The following table holds results for 12 crystals of space group R-3m, namely their density, mean nearest-neighbour distance and Fermi velocity. These were computed with SCAN in VASP 6.6.1. The mean atomic mass is taken from the formula of each crystal and does not come from the calculations.

```json
[
  {"crystal": "Ru", "density (g/cm³)": 12.51, "mean atomic mass (u)": 101.07, "mean nearest-neighbour distance (Å)": 2.615, "mean Fermi velocity (×10⁵ m/s)": 5.74},
  {"crystal": "InPb", "density (g/cm³)": 9.29, "mean atomic mass (u)": 161.01, "mean nearest-neighbour distance (Å)": 3.433, "mean Fermi velocity (×10⁵ m/s)": 13.03},
  {"crystal": "ZrMoSi2", "density (g/cm³)": 5.87, "mean atomic mass (u)": 60.84, "mean nearest-neighbour distance (Å)": 2.542, "mean Fermi velocity (×10⁵ m/s)": 3.61},
  {"crystal": "RhIr", "density (g/cm³)": 18.15, "mean atomic mass (u)": 147.56, "mean nearest-neighbour distance (Å)": 2.669, "mean Fermi velocity (×10⁵ m/s)": 6.63},
  {"crystal": "TaPd", "density (g/cm³)": 14.91, "mean atomic mass (u)": 143.69, "mean nearest-neighbour distance (Å)": 2.826, "mean Fermi velocity (×10⁵ m/s)": 5.23},
  {"crystal": "InBi", "density (g/cm³)": 9.13, "mean atomic mass (u)": 161.90, "mean nearest-neighbour distance (Å)": 3.448, "mean Fermi velocity (×10⁵ m/s)": 11.27},
  {"crystal": "Sc2GeS", "density (g/cm³)": 4.19, "mean atomic mass (u)": 48.65, "mean nearest-neighbour distance (Å)": 2.682, "mean Fermi velocity (×10⁵ m/s)": 4.93},
  {"crystal": "GaPb", "density (g/cm³)": 8.95, "mean atomic mass (u)": 138.46, "mean nearest-neighbour distance (Å)": 3.194, "mean Fermi velocity (×10⁵ m/s)": 13.01},
  {"crystal": "ZrTaSi2", "density (g/cm³)": 7.58, "mean atomic mass (u)": 82.09, "mean nearest-neighbour distance (Å)": 2.593, "mean Fermi velocity (×10⁵ m/s)": 4.49},
  {"crystal": "Sc2PSe", "density (g/cm³)": 4.24, "mean atomic mass (u)": 49.96, "mean nearest-neighbour distance (Å)": 2.652, "mean Fermi velocity (×10⁵ m/s)": 5.66},
  {"crystal": "Sc2TeSe", "density (g/cm³)": 5.39, "mean atomic mass (u)": 74.12, "mean nearest-neighbour distance (Å)": 2.770, "mean Fermi velocity (×10⁵ m/s)": 3.33},
  {"crystal": "RhRu", "density (g/cm³)": 12.72, "mean atomic mass (u)": 101.99, "mean nearest-neighbour distance (Å)": 2.628, "mean Fermi velocity (×10⁵ m/s)": 5.83}
]
```

As a general tendency, the mean atomic mass and the density rise together: crystals whose mean atomic mass is higher usually have a higher density. One exception is InBi compared with TaPd: its mean atomic mass is higher, 161.90 u against 143.69 u, but its density of 9.13 g/cm³ is lower than the 14.91 g/cm³ of TaPd. Although the atoms of InBi are heavier, it is the less dense of the two, because they take up more room: the volume per atom is 29.431 Å³ against 16.002 Å³ for TaPd. Density is the mean atomic mass divided by the volume per atom, so this larger volume accounts for the result. The comparison of InPb with RhRu gives a further exception. Although InPb reaches a higher mean atomic mass of 161.01 u, compared with 101.99 u for RhRu, its density (9.29 g/cm³) is lower than that of RhRu (12.72 g/cm³). Comparing InPb with RhRu, the heavier atoms alone would suggest a higher density for InPb. Its atoms, however, take up more room, at 28.784 Å³ per atom compared with 13.319 Å³. As density equals mean atomic mass over volume per atom, this makes InPb the less dense crystal. Of the crystals in the table, RhIr has the highest density, at 18.15 g/cm³, and Sc2GeS has the lowest, at 4.19 g/cm³. The 3 crystals that contain scandium have a mean density of 4.61 g/cm³, against 11.01 g/cm³ for the rest.